# Results for sheets that contain bismuth: ionisation energy, electron affinity and band gap

For 11 sheets that contain bismuth we calculated the ionisation energy, electron affinity and band gap with PBE0@PBE in GPAW, and the results are in the table below. The structures used here come from an earlier relaxation with PBE+D3(BJ).

| crystal | form | ionisation energy (eV) | electron affinity (eV) | band gap (eV) |
|---|---|---|---|---|
| Bi2Te3 | 2 layers | 5.354 | 4.018 | 1.34 |
| Bi2Te2Se | 2 layers | 5.469 | 4.261 | 1.21 |
| BiSbTeSe2 | parallel, Se over Te | 5.748 | 4.286 | 1.46 |
| Bi3SbTe6 | single layer | 5.791 | 3.833 | 1.96 |
| Bi2Se3 | 2 layers | 6.053 | 4.702 | 1.35 |
| Bi2TeSe2 | turned 180°, Se over Bi | 6.061 | 4.291 | 1.77 |
| Bi4Te2Se3S | single layer | 6.182 | 4.322 | 1.86 |
| BiI3 | 3 layers | 7.197 | 3.438 | 3.76 |
| LiBiBr2Cl2 | 3 layers | 7.729 | 3.531 | 4.20 |
| CdBiClO2 | 2 layers | 8.320 | 3.501 | 4.82 |
| LiBiCl4 | 2 layers | 8.490 | 3.963 | 4.53 |

On the whole, the band gap and the ionisation energy go up together: a larger band gap tends to come with a higher ionisation energy. Bi3SbTe6 and Bi2TeSe2 do not follow this. The band gap of Bi3SbTe6 is larger (1.96 eV versus 1.77 eV), but its ionisation energy of 5.791 eV is lower than the 6.061 eV of Bi2TeSe2. The largest band gap in the table belongs to CdBiClO2 (4.82 eV), the smallest band gap to Bi2Te2Se (1.21 eV).